# Calculated net spin moments per atom for crystals that contain tin

I calculated the net spin moments per atom of 6 crystals that contain tin with PBEsol in CP2K 2026.2, and the table below lists the results. The geometries come from an earlier relaxation with rev-vdW-DF2. The column with mean atomic mass is taken from the formula, not from any calculation.

```
crystal           mean atomic mass (u)  net moment per atom (μB)
VSnBiTe4 (R3m)                  127.00                     0.305
NiSnP2Se6 (C2)                   71.32                     0.000
VSn3SeS7 (P3m1)                  59.21                     0.087
CuGeSn2O4 (Cm)                   54.70                     0.000
ZrVSnS6 (P3m1)                   50.36                     0.114
TiSi3SnC3 (P3m1)                 35.86                     0.038
```

The mean atomic mass and the net spin moment per atom appear unrelated here. I cannot tell from these calculations whether every one of these crystals can be made. Some are known only on paper.